**Worked example: density and mean nearest-neighbour distance of crystals that contain tungsten**

Using UPET 0.3.1 at the PET-OMAD-S level, we computed the density and mean nearest-neighbour distance of 13 crystals that contain tungsten. The table collects these results. Unlike the other values, the mean atomic mass needs no calculation beyond the formula.

| crystal | structure | density (g/cm³) | mean atomic mass (u) | mean nearest-neighbour distance (Å) |
|---|---|---|---|---|
| W2Mo | CdI2 type | 16.5 | 154.5 | 2.723 |
| WMo | R-3m | 14.6 | 139.9 | 2.692 |
| Sr2MgWSe6 | I4/m | 5.8 | 85.7 | 2.636 |
| Al2W | Cmmm | 8.8 | 79.3 | 2.629 |
| TaW3 | Pm-3n | 18.5 | 183.1 | 2.618 |
| NbWS4 | Cmmm | 6.0 | 67.5 | 2.379 |
| NbWCN | P3m1 | 11.8 | 75.7 | 2.177 |
| Ba3W2O9 | R-3c | 7.5 | 66.0 | 2.085 |
| TaNbW2O8 | Pm | 9.4 | 64.1 | 1.982 |
| WSiC2 | I-42d | 8.5 | 59.0 | 1.928 |
| WMoO6 | R-3m | 5.7 | 47.0 | 1.899 |
| WMoO6 | P4cc | 5.7 | 47.0 | 1.816 |
| MgWH2O5 | P-1 | 4.5 | 32.2 | 1.544 |

The mean nearest-neighbour distance ranges from 1.544 Å for MgWH2O5 to 2.723 Å for W2Mo. Crystals with a larger mean nearest-neighbour distance mostly have a higher mean atomic mass as well, although this is a tendency rather than a strict rule.

The tendency does not hold for WMo and TaW3. The mean nearest-neighbour distance of WMo is larger, 2.692 Å against 2.618 Å, but its mean atomic mass, 139.9 u, is lower than that of TaW3, 183.1 u. Although Al2W and TaW3 agree closely in mean nearest-neighbour distance (2.629 Å and 2.618 Å), the mean atomic mass of Al2W is 79.3 u and that of TaW3 is 183.1 u.